For 16 films that contain tellurium, the following table gives the band gap and ionisation energy. All values were calculated with PBE+D3(BJ), using CP2K 2026.2. The calculations use structures that had previously been relaxed with PBEsol.

| crystal | crystal structure | film | band gap (eV) | ionisation energy (eV) |
|---|---|---|---|---|
| Mg2Zn2TeSe3(11-20) | – | 8 Å, Te at the surface | 2.4 | 5.73 |
| Zn3TeSeS(11-20) | P3m1 | 4.0 Å | 2.8 | 5.62 |
| Cd5TeSeS3(11-20) | R3m | 6.4 Å | 1.6 | 5.50 |
| Hg2TeSe(11-20) | P3m1 | 6.7 Å | 1.3 | 5.24 |
| ZnCd3HgTe5(010) | Cm | 4.5 Å | 1.9 | 5.20 |
| AlInTe3(0001) | R-3 | 6.5 Å | 0.4 | 5.11 |
| ZnTe(10-10) | wurtzite | 11.1 Å | 1.7 | 5.09 |
| ZnCdHgTe3(11-20) | P3m1 | 6.7 Å | 1.5 | 5.05 |
| HgZnTe2(11-20) | R3m | 6.7 Å | 1.1 | 4.99 |
| InTe(010) | C2/m | 8.9 Å | 0.5 | 4.94 |
| Hg5Te4Se(010) | Cm | 6.8 Å | 0.9 | 4.69 |
| NaSbTeSe(11-20) | R3m | 10.6 Å | 0.8 | 4.59 |
| LiAgTe(110) | half-Heusler | 6.9 Å | 0.8 | 4.37 |
| LaTeF(100) | P4/nmm | 6.4 Å | 0.9 | 4.16 |
| KAgTe(100) | P4/nmm | 9.4 Å | 0.8 | 3.24 |
| Sr2Li2TeC(100) | Pmn2_1 | 8.2 Å | 0.3 | 2.32 |

Of all the crystals listed, Zn3TeSeS(11-20) has the largest band gap (2.8 eV) and Sr2Li2TeC(100) the smallest (0.3 eV). There is a tendency for band gap and ionisation energy to go together: a larger band gap generally comes with a higher ionisation energy. An exception is LaTeF(100): its band gap is larger than that of AlInTe3(0001) (0.9 eV against 0.4 eV), yet its ionisation energy is lower (4.16 eV against 5.11 eV). A similar departure is seen with ZnTe(10-10) and Hg2TeSe(11-20). The band gap of ZnTe(10-10) is larger than that of Hg2TeSe(11-20), 1.7 eV against 1.3 eV, but its ionisation energy, 5.09 eV, is lower than that of Hg2TeSe(11-20), which is 5.24 eV. If we separate the 6 crystals that contain zinc from the rest, we find a mean band gap of 1.9 eV for them and of 0.8 eV for the others.